**Mean nearest-neighbour distance and band gap of crystals of space group Cm**

Below you find the mean nearest-neighbour distance and band gap of 13 crystals of space group Cm. None of these values were measured. They were calculated with PBE in VASP 6.6.1.

```
crystal,mean nearest-neighbour distance (Å),band gap (eV)
Y2InBN4,1.82,0.24
Y2GeSnO7,1.92,3.28
ZnCuO2,1.97,0.00
Y2ScAlO6,1.98,3.82
Ga4B3P7,2.11,0.65
SrHfP6,2.35,0.00
Zn5Se2S3,2.38,1.54
MgNiSe2,2.41,0.00
AlIn2As2P,2.49,0.46
GaInAsP,2.49,0.16
Zn2Cd2HgSe3S2,2.50,0.42
Mg6Se5S,2.54,2.60
Li4SiGeTe6,2.62,0.77
```

The mean nearest-neighbour distance does not rise or fall in any clear way with the band gap. For these crystals, the two seem unrelated.